## Data on net spin moment per atom, density and mean nearest-neighbour distance for crystals of three elements

Using Quantum ESPRESSO 7.5 with PBE, we calculated the net spin moment per atom, density and mean nearest-neighbour distance of 16 crystals of three elements, and the results are collected in the table. Mean atomic mass is not a calculated result but follows from the chemical formula.

| crystal | mean atomic mass (u) | net moment per atom (μB) | density (g/cm³) | mean nearest-neighbour distance (Å) |
|---|---|---|---|---|
| CoNi2Pd (P-6m2) | 70.68 | 0.86 | 9.607 | 2.49 |
| TiCo4W (F-43m) | 77.91 | 0.32 | 10.698 | 2.47 |
| CoNi2Ru (Cmmm) | 69.35 | 0.87 | 9.754 | 2.51 |
| MnFeF4 (Cmmm) | 31.13 | 0.17 | 3.987 | 2.06 |
| Fe3Co2Pd (Cmmm) | 65.30 | 2.09 | 8.735 | 2.48 |
| Ta5CrC6 (Cmmm) | 85.73 | 0.16 | 13.007 | 2.18 |
| MnFeAs (P-62m) | 61.90 | 1.49 | 7.850 | 2.43 |
| CuSeO4 (Cmcm) | 34.42 | 0.17 | 4.500 | 1.72 |
| TaIn6Mo (P4/mmm) | 120.73 | 0.12 | 9.553 | 2.99 |
| Ti3AlO6 (R3) | 26.66 | 0.30 | 4.337 | 1.94 |
| Mn3Cu3Sn2 (P-6m2) | 74.11 | 1.00 | 8.386 | 2.64 |
| YMn2O4 (C2/c) | 37.54 | 1.29 | 4.735 | 2.02 |
| FeNiO2 (P4/mmm) | 36.63 | 1.50 | 6.232 | 2.10 |
| MnIn4Cu (I422) | 96.29 | 0.41 | 7.764 | 2.81 |
| TiVO4 (I-4m2) | 27.13 | 0.17 | 3.978 | 1.93 |
| KMnS2 (C2/c) | 39.54 | 0.50 | 2.650 | 2.47 |

Across the table, mean nearest-neighbour distance mostly increases along with mean atomic mass, so a higher mean atomic mass tends to mean a larger mean nearest-neighbour distance. For Ta5CrC6 (mean atomic mass 85.73 u, mean nearest-neighbour distance 2.18 Å) and CoNi2Ru (mean atomic mass 69.35 u, mean nearest-neighbour distance 2.51 Å), the tendency fails: the higher mean atomic mass belongs to Ta5CrC6, yet its mean nearest-neighbour distance is smaller.